Films with (101) faces compared by density of states near the Fermi level and work function

For each of 8 films with (101) faces the table gives density of states near the Fermi level and work function from HSE06 calculations run in the unnamed code. All crystal structures had been relaxed with r2SCAN before these calculations.

```
crystal        crystal structure    film  DOS within 0.2 eV of the Fermi level (states/eV per atom)  work function (eV)
V5S4(101)                   I4/m   8.8 Å                                                        0.4                3.71
Ti2MoGe2(101)             P4/mbm  12.3 Å                                                        0.4                4.00
TaSn2(101)                I4/mcm  10.8 Å                                                        0.4                4.34
TiAu4(101)                  I4/m   6.7 Å                                                        0.5                4.94
Cu2PS4(101)                I-42m  13.8 Å                                                        0.6                6.26
Ni4Mo(101)                  I4/m   6.0 Å                                                        0.6                4.72
V8Pt(101)                 I4/mmm  11.4 Å                                                        0.7                3.75
Sc2Sb(101)                P4/nmm  11.0 Å                                                        0.8                2.74
```

No pattern connecting density of states near the Fermi level and work function emerges from this table.